**Films that contain cobalt compared by net spin moment per atom and density of states near the Fermi level**

Here we compare 8 films that contain cobalt. For each one the table gives the net spin moment per atom and density of states near the Fermi level. The values come from r2SCAN calculations in VASP. Before these calculations we relax all structures with PBEsol.

```
crystal	crystal structure	film	net moment per atom (μB)	DOS within 0.2 eV of the Fermi level (states/eV per atom)
CdCoIrSi(110)	P4mm	8.0 Å	0.2	0.413
AlCo2Cu2(110)	Imm2	4.1 Å	0.7	0.532
Co5W4Si6(110)	–	9 Å, W at the surface	0.2	0.554
Al2CoRu(110)	P4/mmm	4.1 Å	0.4	0.554
AlFe3Co2(110)	P4/mmm	5.9 Å	2.0	0.723
CoCuAg(001)	–	11 Å, Ag at the surface	0.6	0.724
Co2NiCu2(001)	Immm	12.4 Å	0.9	0.878
FeCo8(100)	I4/mmm	7.4 Å	1.9	0.940
```

The net spin moment per atom and the density of states near the Fermi level tend to rise together. A larger net spin moment per atom usually goes with a higher density of states near the Fermi level. Co2NiCu2(001) has a net spin moment per atom of 0.9 μB and a density of states near the Fermi level of 0.878 states/eV per atom. AlFe3Co2(110) has a larger net spin moment per atom, 2.0 μB. Its density of states near the Fermi level, 0.723 states/eV per atom, is nonetheless lower. This pair goes against the trend.